**Volume per atom and density of states near the Fermi level of crystals that contain chromium**

The following table contains volume per atom and density of states near the Fermi level for 7 crystals that contain chromium. The values were calculated with VASP at the r2SCAN+rVV10 level.

| crystal | structure | volume per atom (Å³) | DOS within 0.2 eV of the Fermi level (states/eV per atom) |
|---|---|---|---|
| VCrSe2S2 | P3m1 | 18.271 | 0.114 |
| CrTeO6 | Amm2 | 12.867 | 0.120 |
| ZrCrCN | R3m | 10.869 | 0.248 |
| CrN | rock salt | 9.148 | 0.319 |
| ZrCrSe4 | P2/m | 22.849 | 0.416 |
| CrSe2 | CdI2 type | 20.264 | 0.486 |
| CrMoN2 | Pmm2 | 9.060 | 0.625 |

Among the crystals listed, CrMoN2 has the highest density of states near the Fermi level, at 0.625 states/eV per atom, and VCrSe2S2 the lowest, at 0.114 states/eV per atom. The values in the table give no indication of a clear link between the volume per atom and the density of states near the Fermi level. A close match in the volume per atom is found between CrN and CrMoN2 (9.148 Å³ and 9.060 Å³). Their densities of states near the Fermi level, 0.319 states/eV per atom and 0.625 states/eV per atom, are clearly apart.